Ionisation energy, electron affinity and band gap in a set of films that contain tin

Here are 10 films that contain tin. The columns show ionisation energy, electron affinity and band gap. These are calculated values. The method is r2SCAN, and the program is VASP 6.6.1. The geometries were not relaxed in this step. They had been relaxed with LDA before.

| crystal | crystal structure | film | ionisation energy (eV) | electron affinity (eV) | band gap (eV) |
|---|---|---|---|---|---|
| MgSnO3(0001) | R-3 | 18.6 Å | 6.312 | 2.6 | 3.75 |
| BaSrSnO4(001) | – | 13 Å, Sr at the surface | 4.776 | 1.3 | 3.51 |
| TiSnO4(100) | I-4m2 | 7.6 Å | 7.367 | 4.0 | 3.38 |
| BaSnPbO4(001) | – | 13 Å, Pb at the surface | 5.264 | 2.4 | 2.83 |
| SnO2(100) | I4_1/amd | 8.0 Å | 7.127 | 5.0 | 2.12 |
| GeSn(10-10) | wurtzite | 3.7 Å, H-capped | 4.950 | 3.4 | 1.60 |
| ZrSnS4(110) | Imma | 5.1 Å | 6.198 | 4.9 | 1.29 |
| GeSnS2(010) | Cm | 7.7 Å | 4.748 | 3.8 | 0.95 |
| Sn2Pb3S5(001) | – | 15 Å, Sn at the surface | 4.588 | 3.9 | 0.73 |
| SnPb2TeSe2(110) | I4/mmm | 9.2 Å | 3.994 | 3.6 | 0.39 |

There is a trend here. Where the ionisation energy is higher, the band gap is mostly larger as well. An exception is SnO2(100) compared with BaSrSnO4(001). Its ionisation energy is higher: 7.127 eV versus 4.776 eV. Its band gap is smaller: 2.12 eV versus 3.51 eV. 3 of the crystals contain lead. Their mean ionisation energy is 4.615 eV. For the others it is 5.925 eV.